# Crystals of space group I-42m compared by maximum zone-centre phonon frequency without LO shift, minimum optical phonon frequency and band gap

None of the values below were measured. The maximum zone-centre phonon frequency without LO shift, minimum optical phonon frequency and band gap of these 7 crystals of space group I-42m were calculated with LDA in the unnamed plane-wave code.

<table>
<tr><th>crystal</th><th>max. phonon at Γ, no LO shift (cm⁻¹)</th><th>min. optical phonon at Γ (cm⁻¹)</th><th>band gap (eV)</th></tr>
<tr><td>SrCaHf2O6</td><td>844.2</td><td>-138.36</td><td>4.13</td></tr>
<tr><td>SrCaSn2O6</td><td>772.4</td><td>-145.83</td><td>2.38</td></tr>
<tr><td>SrCaPb2O6</td><td>665.4</td><td>-180.53</td><td>0.31</td></tr>
<tr><td>Cs2RbTaS8</td><td>522.9</td><td>20.28</td><td>0.78</td></tr>
<tr><td>GaIn3S4</td><td>358.5</td><td>-48.55</td><td>0.00</td></tr>
<tr><td>GaIn3Se4</td><td>254.2</td><td>-34.20</td><td>0.00</td></tr>
<tr><td>GaIn3Te4</td><td>202.7</td><td>-31.46</td><td>0.00</td></tr>
</table>

By and large, the larger the band gap, the higher the maximum zone-centre phonon frequency without LO shift. Cs2RbTaS8 and SrCaPb2O6 go against this tendency. Cs2RbTaS8 has the larger band gap (0.78 eV against 0.31 eV), yet its maximum zone-centre phonon frequency without LO shift is lower than that of SrCaPb2O6: 522.9 cm⁻¹ compared with 665.4 cm⁻¹. Split the table in two. The 3 crystals that contain calcium average 2.27 eV in band gap, the remainder 0.20 eV. Where a frequency in this table carries a minus sign, it stands for an imaginary frequency. That is the signal that this arrangement of atoms is not a stable one. Whether all of these crystals can be made is a question such calculations do not answer, and a few exist only on paper.